Calculated density and mean nearest-neighbour distance (method LDA, code CP2K) are tabulated for 18 crystals that contain germanium. Mean atomic masses are taken from the chemical formula, not calculated.

```
crystal,structure,mean atomic mass (u),density (g/cm³),mean nearest-neighbour distance (Å)
Si3GeC2N8,Pm,21,3.854,1.591
TiGeO4,Cmmm,31,5.311,1.890
Ni4SiGeO8,F-43m,33,5.993,1.791
Si3Ge,P3m1,39,3.248,2.346
Ti2GeO2,I-4m2,40,4.351,1.957
GeC,Iba2,42,6.352,1.735
Ge3P4,P31c,49,3.910,2.313
ScGeSbS4,I-4m2,53,4.189,2.559
ZnCdGe2P4,I-4,56,4.555,2.337
GeAs,rock salt,74,6.562,2.653
Ge7Sn,R3,78,6.130,2.454
Ge2Pb3S5,R-3m,93,6.990,2.766
GeSn2Pb3P6,P31m,93,5.521,2.447
Ga4GeTe7,P-3m1,104,6.755,2.786
Cd2Ge2Te3Se,Pmmm,104,6.916,2.879
GeSn2Te2Se,P3m1,107,6.474,2.892
In2GeSb2Te7,P3m1,120,6.739,2.944
GeSnSb4Te8,R-3m,121,6.614,3.005
```

In the table, Si3GeC2N8 has the smallest mean nearest-neighbour distance, 1.591 Å, and GeSnSb4Te8 the largest, 3.005 Å. Crystals with a higher mean atomic mass tend to have a larger mean nearest-neighbour distance as well.

The trend does not hold for GeSn2Pb3P6 compared with GeAs. With a mean atomic mass of 93 u against 74 u, GeSn2Pb3P6 still has the smaller mean nearest-neighbour distance, 2.447 Å against 2.653 Å. GeC versus TiGeO4 is a further counterexample: the mean atomic mass is higher for GeC (42 u against 31 u), whereas the mean nearest-neighbour distance is smaller for GeC (1.735 Å against 1.890 Å).